Calculations with RPBE in GPAW give the work function and density of states near the Fermi level of the 6 films that contain tellurium listed below. Before these calculations, all structures were relaxed with a different method, PBE.

| crystal | crystal structure | film | work function (eV) | DOS within 0.2 eV of the Fermi level (states/eV per atom) |
|---|---|---|---|---|
| Ti2TeO3(100) | – | 9 Å, Te at the surface | 4.424 | 0.406 |
| AuSbTe2(11-20) | R3m | 6.2 Å | 4.614 | 0.502 |
| Nb4AlTe8(001) | F-43m | 16.9 Å | 4.715 | 0.529 |
| HfSiTe(100) | P4/nmm | 9.1 Å | 3.993 | 0.547 |
| PdTeSe(010) | C2/m | 4.0 Å | 4.280 | 0.618 |
| Ti3TeS2(10-10) | – | 8 Å, Te at the surface | 3.875 | 0.939 |

In general, the density of states near the Fermi level is lower where the work function is larger, though not in every case. Compare Nb4AlTe8(001) with Ti2TeO3(100): a larger work function for Nb4AlTe8(001) (4.715 eV against 4.424 eV) comes with a higher density of states near the Fermi level (0.529 states/eV per atom against 0.406 states/eV per atom). Of all entries, Ti3TeS2(10-10) shows the highest density of states near the Fermi level and Ti2TeO3(100) the lowest density of states near the Fermi level.